Data on crystals of four elements: maximum atomic spin moment, degree of spin polarisation near the Fermi level and Fermi velocity

Calculations with LDA in CP2K provided the maximum atomic spin moment, degree of spin polarisation near the Fermi level and Fermi velocity for the 13 crystals of four elements in the following table. All calculations use structures relaxed beforehand with PBEsol. Mean atomic masses were obtained from the formulas, not from the calculations.

| crystal | structure | max. spin moment of an atom (μB) | degree of spin polarisation (%) | mean atomic mass (u) | mean Fermi velocity (×10⁵ m/s) |
|---|---|---|---|---|---|
| CaMnAsBr | Pmm2 | 4.728 | 21.70 | 62.5 | 2.8 |
| MnFeSO | R3m | 4.038 | 25.94 | 39.7 | 2.9 |
| MnNiSbI | P3m1 | 3.858 | 22.47 | 90.6 | 3.8 |
| MnFeSeS | R3m | 3.771 | 41.37 | 55.5 | 3.0 |
| CdFeSO | R3m | 3.427 | 60.51 | 54.1 | 1.8 |
| AlFeCoNi | P4mm | 2.913 | 58.50 | 50.1 | 2.5 |
| FeNiAgPb | P4mm | 2.910 | 65.68 | 107.4 | 2.7 |
| FeNiHgPb | P4mm | 2.773 | 59.96 | 130.6 | 2.7 |
| CdFeNiPb | P4mm | 2.729 | 62.73 | 108.5 | 2.7 |
| ZnFeNiPb | P4mm | 2.721 | 60.84 | 96.8 | 2.4 |
| MnCrAsP | P3m1 | 2.469 | 9.42 | 53.2 | 3.0 |
| MnFeCoNi | Pmm2 | 2.345 | 32.33 | 57.1 | 2.3 |
| KTiPBr | R3m | 1.009 | 87.33 | 49.5 | 1.0 |

Among these crystals, the highest Fermi velocity belongs to MnNiSbI, at 3.8 ×10⁵ m/s, and the lowest to KTiPBr, at 1.0 ×10⁵ m/s. Where the degree of spin polarisation near the Fermi level is higher, the Fermi velocity is in most cases lower. For FeNiAgPb and MnFeCoNi, the tendency is reversed. Although FeNiAgPb has the higher degree of spin polarisation near the Fermi level (65.68 % against 32.33 %), its Fermi velocity of 2.7 ×10⁵ m/s is higher than that of MnFeCoNi, 2.3 ×10⁵ m/s. An exception of the same kind is MnFeSeS compared with CaMnAsBr. Here MnFeSeS has the higher degree of spin polarisation near the Fermi level (41.37 % against 21.70 % for CaMnAsBr), and its Fermi velocity is nevertheless higher (3.0 ×10⁵ m/s against 2.8 ×10⁵ m/s). The 6 crystals that contain manganese have a mean Fermi velocity of 3.0 ×10⁵ m/s, while the others average 2.3 ×10⁵ m/s. These results say nothing about whether each crystal can be made. Several exist only on paper.